# Table of density and volume per atom for crystals of space group P-3m1

For 17 crystals of space group P-3m1, this entry gives density and volume per atom as obtained from PBE calculations in the unnamed code.

| crystal | density (g/cm³) | volume per atom (Å³) |
|---|---|---|
| Ir5Ru | 20.4 | 14.4 |
| Hf3NbO2 | 11.8 | 15.5 |
| SrW2 | 11.0 | 22.8 |
| Hg2Se | 10.4 | 25.5 |
| Ta2Sn3 | 10.0 | 23.8 |
| Cu5Mo | 8.9 | 12.9 |
| Co3Si2 | 6.7 | 11.6 |
| Sn3Se2 | 6.2 | 27.5 |
| InCdS2 | 5.5 | 22.1 |
| Sc2SnSe5 | 4.4 | 28.4 |
| GaP | 4.2 | 20.0 |
| Sc2As3Se3 | 4.1 | 27.6 |
| K2Nb2O | 3.5 | 26.9 |
| Si3S2 | 2.9 | 17.2 |
| Mg2Si3N | 2.7 | 15.3 |
| Li3ZrO | 2.4 | 17.7 |
| Ca2H3 | 1.9 | 14.5 |

In this set, the density does not follow the volume per atom in any recognizable way. For any crystal, the density follows from two numbers: the mean atomic mass and the volume per atom. Their quotient, with u and Å³, times 1.6605 is the density in g/cm³.

Ir5Ru and Ca2H3 have nearly the same volume per atom, 14.4 Å³ and 14.5 Å³, but clearly different densities, 20.4 g/cm³ and 1.9 g/cm³. Ir5Ru shows the highest density in the table (20.4 g/cm³), while Ca2H3 shows the lowest (1.9 g/cm³).